The table lists the change in volume per atom and distance to the site's neighbours of 9 lead-doped crystals that contain tellurium, calculated with r2SCAN+rVV10 in the unnamed plane-wave code.

| crystal | crystal structure | defect | change in volume (%) | mean distance to neighbours (Å) |
|---|---|---|---|---|
| ZnTe | wurtzite | Pb-doped, cell of 36 atoms | 3.012 | 3.037 |
| Sb2TeSe2 | R3m | Pb-doped, cell of 35 atoms | 0.373 | 3.045 |
| GeBi2Te4 | R3m | Pb-doped, −1.5% biaxial strain in the (0001) plane, cell of 28 atoms | −0.204 | 3.209 |
| Li3TlTe3 | Pm-3m | Pb-doped, cell of 56 atoms | 0.438 | 3.007 |
| GeSb2Te4 | R3m | Pb-doped, cell of 28 atoms | 2.285 | 3.042 |
| Bi3SbTe5Se | Cm | Pb-doped, cell of 40 atoms | −0.012 | 3.184 |
| AgInTe2 | I-42d | Pb-doped, cell of 32 atoms | 1.247 | 2.990 |
| LaBiTeO2 | I4mm | Pb-doped, cell of 25 atoms | 2.654 | 2.504 |
| SnSb4Te7 | P-3m1 | Pb-doped, cell of 36 atoms | 0.006 | 3.209 |

Across the table, the change in volume per atom ranged from −0.204 % for Pb-doped GeBi2Te4 to 3.012 % for Pb-doped ZnTe. Where the distance to the site's neighbours was larger, the change in volume per atom was usually smaller. An exception appeared between Pb-doped ZnTe and Pb-doped AgInTe2. The distance to the site's neighbours was 3.037 Å for Pb-doped ZnTe and 2.990 Å for Pb-doped AgInTe2, but the change in volume per atom was 3.012 % and 1.247 %, so the change in volume per atom of Pb-doped ZnTe was larger. The distance to the site's neighbours hardly differed between Pb-doped Sb2TeSe2 (3.045 Å) and Pb-doped GeSb2Te4 (3.042 Å), while the change in volume per atom did: 0.373 % against 2.285 %.